# Films with (10-10) faces: surface energy and mean nearest-neighbour distance

The table below lists the surface energy and mean nearest-neighbour distance of 7 films with (10-10) faces, all calculated with PET-OMAD-S in UPET.

| crystal | crystal structure | film | surface energy (J/m²) | mean nearest-neighbour distance (Å) |
|---|---|---|---|---|
| Zr2HfN3(10-10) | P-3m1 | 5.5 Å | 2.9 | 2.09 |
| BN(10-10) | wurtzite | 8.8 Å | 2.3 | 1.50 |
| Zr2AlN(10-10) | P6_3/mmc | 11.2 Å | 2.1 | 2.36 |
| NbN(10-10) | NiAs type | 5.1 Å | 1.9 | 2.11 |
| Hf(10-10) | hcp | 5.5 Å | 1.8 | 2.97 |
| ZnPtSn2(10-10) | P-3m1 | 7.6 Å | 0.8 | 2.62 |
| Zn(10-10) | hcp | 6.9 Å | 0.7 | 2.62 |

The highest surface energy in the table belongs to Zr2HfN3(10-10) (2.9 J/m²). The lowest surface energy belongs to Zn(10-10) (0.7 J/m²). A higher surface energy mostly comes with a smaller mean nearest-neighbour distance in this table, though not in every case. Exceptions exist. For Hf(10-10), the surface energy is 1.8 J/m² and the mean nearest-neighbour distance 2.97 Å, for Zn(10-10) they are 0.7 J/m² and 2.62 Å, so the surface energy of Hf(10-10) is higher while its mean nearest-neighbour distance is larger. Splitting the table, the 4 entries that contain nitrogen come out at a mean surface energy of 2.3 J/m², compared with 1.1 J/m² for the remainder.